Calculated maximum atomic spin moment and maximum gap near the Fermi level of zinc-doped crystals

The table lists the maximum atomic spin moment and maximum gap near the Fermi level of 8 zinc-doped crystals, which I calculated with r2SCAN in VASP.

| crystal | crystal structure | defect | max. spin moment of an atom (μB) | max. gap near the Fermi level (eV) |
|---|---|---|---|---|
| Mg2VBr6 | P-31m | Zn-doped, cell of 27 atoms | 2.668 | 1.84 |
| GeO2 | P3_121 | Zn-doped, cell of 27 atoms | 0.446 | 3.18 |
| InSe | – | Zn-doped, sheet, cell of 48 atoms | 0.152 | 1.26 |
| MgGa2O4 | Imma | Zn-doped, cell of 56 atoms | 0.149 | 3.27 |
| MgAl2O4 | spinel | Zn-doped, cell of 56 atoms | 0.143 | 5.33 |
| AlBN2 | R3m | Zn-doped, cell of 28 atoms | 0.136 | 3.53 |
| YAlO3 | R32 | Zn-doped, cell of 40 atoms | 0.105 | 4.66 |
| ScAl2GaO6 | R3 | Zn-doped, cell of 40 atoms | 0.100 | 5.02 |

Of all entries, Zn-doped Mg2VBr6 shows the largest maximum atomic spin moment, at 2.668 μB, while the smallest maximum atomic spin moment belongs to Zn-doped ScAl2GaO6, at 0.100 μB. Most crystals with a larger maximum gap near the Fermi level have a smaller maximum atomic spin moment. This does not hold for Zn-doped MgAl2O4 and Zn-doped YAlO3. With 5.33 eV against 4.66 eV, Zn-doped MgAl2O4 has the larger maximum gap near the Fermi level, yet its maximum atomic spin moment is larger: 0.143 μB against 0.105 μB.